Crystals of space group Cmmm and their calculated net spin moment per atom, mean nearest-neighbour distance and density

Listed below are the net spin moment per atom, mean nearest-neighbour distance and density of 11 crystals of space group Cmmm, as calculated in GPAW with r2SCAN.

```
crystal	net moment per atom (μB)	mean nearest-neighbour distance (Å)	density (g/cm³)
Li2CoCl4	0.429	2.4649	2.71
VCdO3	0.200	1.8898	4.36
Nb3VO8	0.332	1.9973	5.53
Nb3MoO8	0.218	2.0034	5.95
GaFe5	2.200	2.4997	7.88
ZnFe5	2.171	2.4854	7.90
InFe5	2.259	2.5160	8.14
Ta2CuO6	0.111	1.9484	8.35
Ta2NiO6	0.222	1.9494	8.41
GaFeCo2	1.317	2.4502	8.72
Fe2Ni9Pt	1.089	2.4722	10.27
```

A tendency can be observed for the mean nearest-neighbour distance to be larger in crystals whose net spin moment per atom is larger, though not without exceptions. VCdO3 departs from this tendency: its net spin moment per atom is larger than that of Ta2CuO6 (0.200 μB against 0.111 μB), yet its mean nearest-neighbour distance is smaller (1.8898 Å against 1.9484 Å). Among the 5 crystals that contain iron, the net spin moment per atom averages 1.807 μB, whereas the remaining crystals average 0.252 μB. The net spin moment per atom ranges from 0.111 μB for Ta2CuO6 to 2.259 μB for InFe5.